We report the refractive index at 589 nm and median optical transition energy of 10 crystals of three elements, calculated at the r2SCAN (shifted to the HSE03 gap) level with VASP.

| crystal | structure | refractive index at 589 nm | median optical transition energy (eV) |
|---|---|---|---|
| Mo3Si4Ge2 | C2 | 5.77 | 3.3 |
| Mo3SiGe5 | C2 | 5.22 | 2.6 |
| CaAg2S2 | P-3m1 | 2.68 | 6.2 |
| AlAgSe2 | I-42d | 2.66 | 6.3 |
| GaIn3S6 | P1 | 2.53 | 6.6 |
| Ga3InS6 | P1 | 2.51 | 6.8 |
| GaInS3 | Cc | 2.50 | 6.7 |
| Al7InN8 | P-3m1 | 2.26 | 10.0 |
| ZnCN2 | R-3m | 2.17 | 8.2 |
| CdCN2 | R-3m | 2.06 | 8.2 |

With 10.0 eV, the median optical transition energy of Al7InN8 is the highest in the set. At the other end, Mo3SiGe5 has 2.6 eV. In general, median optical transition energy falls as refractive index at 589 nm rises in this set. For Al7InN8 and CdCN2, the trend is reversed: 2.26 against 2.06 in refractive index at 589 nm, but 10.0 eV against 8.2 eV in median optical transition energy, so the median optical transition energy of Al7InN8 is higher. The 3 crystals that contain nitrogen have a mean median optical transition energy of 8.8 eV, the others 5.5 eV.